We calculated the Fermi velocities of 12 crystals of space group P-6m2 with WC, using SIESTA. The table collects the results. Before these calculations, the structures had been relaxed with PBEsol. Mean atomic mass is given for reference. It is determined by the formula, not computed.

```json
[
  {"crystal": "HfCrN2", "mean atomic mass (u)": 64.6, "mean Fermi velocity (×10⁵ m/s)": 1.63},
  {"crystal": "HfMoN2", "mean atomic mass (u)": 75.6, "mean Fermi velocity (×10⁵ m/s)": 2.35},
  {"crystal": "HfWN2", "mean atomic mass (u)": 97.6, "mean Fermi velocity (×10⁵ m/s)": 2.76},
  {"crystal": "Co3Ag", "mean atomic mass (u)": 71.2, "mean Fermi velocity (×10⁵ m/s)": 2.86},
  {"crystal": "HfTiN2", "mean atomic mass (u)": 63.6, "mean Fermi velocity (×10⁵ m/s)": 2.92},
  {"crystal": "Co3Pd", "mean atomic mass (u)": 70.8, "mean Fermi velocity (×10⁵ m/s)": 3.00},
  {"crystal": "Co3Rh", "mean atomic mass (u)": 69.9, "mean Fermi velocity (×10⁵ m/s)": 3.04},
  {"crystal": "ZrWC2", "mean atomic mass (u)": 74.8, "mean Fermi velocity (×10⁵ m/s)": 3.12},
  {"crystal": "HfTaN2", "mean atomic mass (u)": 96.9, "mean Fermi velocity (×10⁵ m/s)": 3.65},
  {"crystal": "Mn2BiAs", "mean atomic mass (u)": 98.4, "mean Fermi velocity (×10⁵ m/s)": 4.00},
  {"crystal": "TaVC2", "mean atomic mass (u)": 64.0, "mean Fermi velocity (×10⁵ m/s)": 4.46},
  {"crystal": "TaNbC2", "mean atomic mass (u)": 74.5, "mean Fermi velocity (×10⁵ m/s)": 5.93}
]
```

The Fermi velocity ranges from 1.63 ×10⁵ m/s for HfCrN2 up to 5.93 ×10⁵ m/s for TaNbC2. Between the Fermi velocity and the mean atomic mass there is no clear pattern here. Split the table: 3 crystals contain tantalum. Their mean Fermi velocity is 4.68 ×10⁵ m/s, against 2.85 ×10⁵ m/s for the rest.